### Computed ionisation energy, band gap and electron affinity in films with (110) faces

For 15 films with (110) faces, the ionisation energy, band gap and electron affinity were calculated with PBE+D3 in CP2K 2026.2, and the results are collected in the table. Before these calculations, the structures were relaxed with a different method, PBEsol.

```
crystal,crystal structure,film,ionisation energy (eV),band gap (eV),electron affinity (eV)
Cs2RbI3(110),I4/mmm,15.1 Å,5.242,3.81,1.4
Cd2Ge2As3P(110),–,"8 Å, P at the surface",5.034,0.70,4.3
InAs(110),zinc blende,19.4 Å,4.792,0.37,4.4
AlN(110),–,"9 Å, Al at the surface",4.634,1.10,3.5
KHS(110),P2_1/m,9.5 Å,4.583,3.23,1.4
MgZnO2(110),P4/mmm,10.6 Å,4.621,1.31,3.3
CdGeAs2(110),–,"8 Å, As at the surface",4.809,0.61,4.2
Al2GaN3(110),–,"9 Å, Ga at the surface",4.568,0.40,4.2
RbK2Cl3(110),I4/mmm,12.7 Å,6.146,4.97,1.2
InCuSe2(110),I-42d,4.1 Å,5.232,1.31,3.9
Cd2Ge2BiAs3(110),–,"8 Å, Bi at the surface",4.290,0.38,3.9
Cd2Ge2As3N(110),–,"8 Å, N at the surface",4.813,0.56,4.2
Na2BrCl(110),P4/mmm,5.8 Å,6.850,4.75,2.1
GaP(110),zinc blende,3.8 Å,5.690,1.86,3.8
SnSiO4(110),C222_1,5.1 Å,8.480,2.64,5.8
```

- As a rule, a larger band gap goes with a smaller electron affinity, though the pattern is not strict.
- One counterexample is SnSiO4(110), whose band gap of 2.64 eV is larger than that of Cd2Ge2BiAs3(110) (0.38 eV), although its electron affinity, 5.8 eV, is larger than the 3.9 eV of Cd2Ge2BiAs3(110).
- The largest electron affinity in the table belongs to SnSiO4(110) (5.8 eV), the smallest to RbK2Cl3(110) (1.2 eV).